Young's modulus, Debye temperature, minimum optical phonon frequency and bulk modulus of crystals of three elements

The following table gives the Young's modulus, Debye temperature, minimum optical phonon frequency and bulk modulus of 7 crystals of three elements, as calculated with MACE-MPA-0 in MACE 0.3.16.

\begin{tabular}{lrrrr}
\hline
crystal & Young's modulus (GPa) & elastic Debye temperature (K) & min. optical phonon at Γ (cm⁻¹) & bulk modulus (GPa) \\
\hline
HfTa4C5 (Immm) & 558.8 & 587.50 & 93 & 361.8 \\
CoNiRu2 (R-3m) & 327.5 & 497.20 & 90 & 243.4 \\
TaNb3As4 (Cm) & 265.8 & 435.90 & 105 & 185.4 \\
Mn2AlCu (Pmmm) & 159.9 & 439.30 & 143 & 129.4 \\
Ti2N2O (Cmc2\_1) & 68.7 & 398.34 & 80 & 69.6 \\
Sr3SO2 (P-3m1) & 96.6 & 357.63 & 75 & 65.1 \\
In2CuSn2 (C2/c) & 29.5 & 140.47 & 30 & 44.6 \\
\hline
\end{tabular}

Crystals with a higher Debye temperature generally also had a higher bulk modulus. This did not hold for Mn2AlCu and TaNb3As4. The Debye temperature of Mn2AlCu, 439.30 K, exceeded that of TaNb3As4, 435.90 K, but the bulk modulus of Mn2AlCu was lower, at 129.4 GPa against 185.4 GPa. The bulk modulus ranged from 44.6 GPa for In2CuSn2 to 361.8 GPa for HfTa4C5.